Table of band gap, volume per atom and density for crystals that contain strontium

The following 11 crystals that contain strontium are shown with band gap, volume per atom and density. The calculations used BEEF-vdW and were run in VASP 6.6.1. The mean atomic mass needs no calculation. The formula alone fixes it.

```
crystal,band gap (eV),volume per atom (Å³),mean atomic mass (u),density (g/cm³)
Sr2SiO4 (I4/mmm),4.20,12.473,38,5.084
Sr2NbAlO6 (Fm-3m),3.03,12.176,39,5.334
BaSrO4 (Cmmm),3.00,16.174,48,4.944
SrSiO3 (cubic perovskite),2.54,10.138,33,5.362
SrMg2As2 (P-3m1),1.49,25.747,57,3.690
SrBiAsO6 (P312),1.48,14.970,52,5.762
SrZrN2 (R-3m),0.38,14.827,52,5.792
SrCuGe3 (Fmm2),0.00,21.004,74,5.835
BaSrCu2Ge6 (Amm2),0.00,21.585,79,6.061
SrCo2O3 (Cmmm),0.00,13.551,42,5.177
SrRuO3 (I4/mcm),0.00,12.653,47,6.213
```

The band gap and the density tend to run opposite. A larger band gap usually comes with a lower density. Sr2NbAlO6 and SrMg2As2 go against this. The band gap of Sr2NbAlO6 is larger, 3.03 eV against 1.49 eV. Yet its density is higher, 5.334 g/cm³ against 3.690 g/cm³. SrMg2As2 and SrBiAsO6 have nearly the same band gap, 1.49 eV and 1.48 eV. Their density differs clearly, 3.690 g/cm³ against 5.762 g/cm³. Crystals that contain oxygen, 7 of them, have a mean band gap of 2.04 eV. The remaining ones have a mean of 0.47 eV.